Crystals that contain platinum: maximum zone-centre phonon frequency without LO shift and volume per atom

Below are maximum zone-centre phonon frequency without LO shift and volume per atom of 6 crystals that contain platinum. All values were calculated with RPBE using GPAW 26.7.0.

```
crystal     structure  max. phonon at Γ, no LO shift (cm⁻¹)  volume per atom (Å³)
NbPtRu2       Heusler                                   137                  15.6
Al2Pt    antifluorite                                   281                  17.9
TiPtGe   half-Heusler                                   230                  18.2
HfPt        CsCl type                                    97                  18.9
HfPtSi   half-Heusler                                   248                  19.3
YPtBi    half-Heusler                                   150                  26.1
```

Al2Pt has the highest maximum zone-centre phonon frequency without LO shift in the table, 281 cm⁻¹, and HfPt the lowest, 97 cm⁻¹. Knowing the volume per atom of an entry says little about its maximum zone-centre phonon frequency without LO shift in this table. Densities calculated with RPBE are usually slightly too low, because the volumes come out slightly larger than measured.